### Computed band gaps for a set of crystals of space group Pnma

The entries of the following table give the band gaps of 6 crystals of space group Pnma, as computed with RPBE in PySCF. The crystal structures were not relaxed with the method used for the properties but, in a preceding step, with PBE. The mean atomic mass given in the table is not a calculated result but follows directly from the chemical formula.

```
crystal	mean atomic mass (u)	band gap (eV)
PdWSi	106	0.00
PtSi	112	0.00
BaAl2Si2	49	0.00
Bi2Te3	160	0.64
Bi2Se3	131	0.98
Bi2S3	103	1.42
```

A steady fall of the band gap is seen in Bi2S3 1.42 eV, Bi2Se3 0.98 eV, Bi2Te3 0.64 eV, a series whose members differ only in one element taken from successive rows of the same group. Neither a rising nor a falling tendency of the mean atomic mass with the band gap can be made out in these data.

Compared with measurement, band gaps from RPBE are usually too small.